Calculated density of states near the Fermi level and work function of films that contain hafnium

8 films that contain hafnium are listed below with their density of states near the Fermi level and work function. All values were calculated with r2SCAN+rVV10 in VASP 6.6.1. Geometries come from an earlier relaxation with PBE.

```
crystal	crystal structure	film	DOS within 0.2 eV of the Fermi level (states/eV per atom)	work function (eV)
Hf2Ta3C5(110)	I4/mmm	9.1 Å	0.22	3.57
ZrHf2CN2(10-10)	P-3m1	11.3 Å	0.24	3.89
HfTa2C3(001)	Immm	9.6 Å	0.34	4.39
Zr2HfCN2(001)	Immm	4.9 Å	0.38	2.60
Hf2TiN3(010)	Immm	8.9 Å	0.49	2.24
ZrHf3N4(100)	Imm2	7.9 Å	0.53	4.20
Zr2Hf2N3(11-20)	R3m	6.4 Å	0.59	3.53
Hf4CN(010)	Cmmm	11.4 Å	0.67	3.60
```

Across these crystals, the work function does not follow the density of states near the Fermi level in any clear way. Of the listed crystals, 5 contain carbon. Their mean density of states near the Fermi level is 0.37 states/eV per atom, against 0.54 states/eV per atom for the remainder. Hf4CN(010) has the highest density of states near the Fermi level in the table (0.67 states/eV per atom), and Hf2Ta3C5(110) has the lowest density of states near the Fermi level (0.22 states/eV per atom).